**Work function and density of states near the Fermi level of films with (010) faces**

The work function and density of states near the Fermi level given here for 19 films with (010) faces came from BLYP calculations run in SIESTA 5.4.2. All crystal structures came from an earlier relaxation with PBEsol.

| crystal | crystal structure | film | work function (eV) | DOS within 0.2 eV of the Fermi level (states/eV per atom) |
|---|---|---|---|---|
| ZrP2(010) | Pnma | 7.0 Å | 3.842 | 0.3 |
| TiVO4(010) | Cmmm | 13.0 Å | 5.025 | 0.4 |
| PdPtGe2(010) | Pmc2_1 | 18.4 Å | 4.304 | 0.4 |
| Ta2WMoN4(010) | Cm | 7.6 Å | 3.379 | 0.4 |
| TiTaSi4(010) | Amm2 | 7.1 Å | 4.042 | 0.5 |
| Ni2SiGe(010) | Pmc2_1 | 11.2 Å | 3.837 | 0.5 |
| La3Lu2Pt10Si5Ge5(010) | – | 11 Å, Lu at the surface | 3.928 | 0.5 |
| La3Sc2Pt10Si5Ge5(010) | – | 11 Å, Sc at the surface | 3.986 | 0.5 |
| ZrTaC2(010) | C2/m | 6.4 Å | 3.043 | 0.5 |
| ZrTiSi2(010) | P2_1/m | 5.5 Å | 3.271 | 0.5 |
| TiSi2(010) | Fddd | 10.2 Å | 4.076 | 0.6 |
| Ni4SiGe(010) | Pmn2_1 | 15.0 Å | 4.114 | 0.6 |
| AgAu2Pt3(010) | Amm2 | 6.9 Å | 4.554 | 0.7 |
| Fe5Co(010) | Cmmm | 17.9 Å | 4.259 | 0.7 |
| TiPdSi2(010) | P2_1/m | 3.5 Å | 4.011 | 0.7 |
| NiCu2Pt(010) | Cm | 6.6 Å | 4.094 | 0.9 |
| CoWP(010) | Pnma | 5.6 Å | 4.214 | 0.9 |
| Ta3Mo2(010) | Fmmm | 6.9 Å | 3.981 | 1.1 |
| FeNiPd(010) | Imm2 | 5.3 Å | 4.007 | 1.2 |

The work function was largest for TiVO4(010) and smallest for ZrTaC2(010), with values of 5.025 eV and 3.043 eV. No clear connection between the density of states near the Fermi level and the work function appeared in these data.